### Density and band gap for a set of crystals that contain phosphorus

This table summarises the density and band gap of 9 crystals that contain phosphorus. The values are not measured but were calculated with r2SCAN in the unnamed plane-wave code.

| crystal | density (g/cm³) | band gap (eV) |
|---|---|---|
| ScPO4 (I-4) | 1.786 | 5.79 |
| Al3Ga2P5 (C2) | 3.048 | 1.92 |
| AlInP2 (Pmc2_1) | 3.682 | 1.79 |
| CdP2 (Pna2_1) | 4.127 | 1.62 |
| SrZn2P2 (P-3m1) | 4.547 | 1.09 |
| AlGaSbP (Pm) | 4.227 | 0.68 |
| Ga7Sb6P (R3m) | 5.374 | 0.00 |
| In3P2N (P3m1) | 5.245 | 0.00 |
| Ca3Ag3Sb2P (P-6) | 5.740 | 0.00 |

Of the crystals listed, Ca3Ag3Sb2P has the highest density, at 5.740 g/cm³, and ScPO4 the lowest density, at 1.786 g/cm³. The table shows a broad inverse tendency: where the density is higher, the band gap is usually smaller. SrZn2P2 departs from this tendency. Its density is higher than that of AlGaSbP (4.547 g/cm³ against 4.227 g/cm³), yet its band gap is larger (1.09 eV against 0.68 eV). Separating out the 3 crystals that contain antimony gives a mean density of 5.114 g/cm³ for this group and 3.739 g/cm³ for the others.